## Computed maximum atomic spin moments for crystals of two elements

I computed the maximum atomic spin moments for 14 crystals of two elements with r2SCAN, using VASP, and collect the results in the following table. The geometries come from a prior relaxation with PBEsol. I obtained the mean atomic mass from the formula of each crystal, not from the calculations.

| crystal | structure | mean atomic mass (u) | max. spin moment of an atom (μB) |
|---|---|---|---|
| MnF2 | rutile | 31 | 4.6 |
| FeF2 | rutile | 31 | 3.7 |
| MoO2 | rutile | 43 | 1.9 |
| ScNi5 | P6/mmm | 56 | 0.5 |
| Ti2Cu3 | P4/nmm | 57 | 0.3 |
| FeCo | P2/c | 57 | 2.8 |
| Fe2As | P4/nmm | 62 | 2.7 |
| Co6Ru | Cmcm | 65 | 1.9 |
| Co3Mo | P6_3/mmc | 68 | 0.6 |
| FeRu | Fd-3m | 78 | 2.8 |
| Ni3Au | R-3m | 93 | 0.8 |
| FePd3 | Cu3Au type | 94 | 3.5 |
| CoAg3 | Cmmm | 96 | 2.0 |
| Ni2Pt | CdI2 type | 104 | 0.8 |

The maximum atomic spin moment is largest for MnF2, with 4.6 μB, and smallest for Ti2Cu3, with 0.3 μB. No clear tendency links the maximum atomic spin moment to the mean atomic mass among these crystals.